### Computed electron affinity, minimum direct gap and ionisation energy of selected films that contain selenium

The table lists the electron affinity, minimum direct gap and ionisation energy of 7 films that contain selenium, calculated with PBEsol in VASP 6.6.1. The crystal structures had been relaxed with r2SCAN before these calculations.

| crystal | crystal structure | film | electron affinity (eV) | minimum direct gap (eV) | ionisation energy (eV) |
|---|---|---|---|---|---|
| Pb5Se2S3(010) | Immm | 9.2 Å | 3.69 | 0.864 | 4.55 |
| Pb7SeS6(110) | C2/m | 8.3 Å | 3.61 | 1.166 | 4.74 |
| Ge2SnTe2Se(11-20) | P3m1 | 8.4 Å | 4.11 | 0.903 | 4.85 |
| Cd3Hg2Se2S3(11-20) | R3m | 8.6 Å | 4.58 | 1.099 | 5.68 |
| Cd3Se2S(100) | I-4m2 | 4.3 Å | 3.88 | 1.900 | 5.78 |
| MgCdSe2(11-20) | R3m | 4.3 Å | 3.66 | 2.462 | 6.13 |
| HfSe2(001) | P2_1/c | 6.6 Å | 4.75 | 1.429 | 6.16 |

Among these crystals, the minimum direct gap is largest for MgCdSe2(11-20) (2.462 eV) and smallest for Pb5Se2S3(010) (0.864 eV). Crystals with a larger minimum direct gap mostly have a higher ionisation energy as well. Pb7SeS6(110) goes against this tendency: its minimum direct gap is larger than that of Ge2SnTe2Se(11-20) (1.166 eV against 0.903 eV), yet its ionisation energy is lower (4.74 eV against 4.85 eV).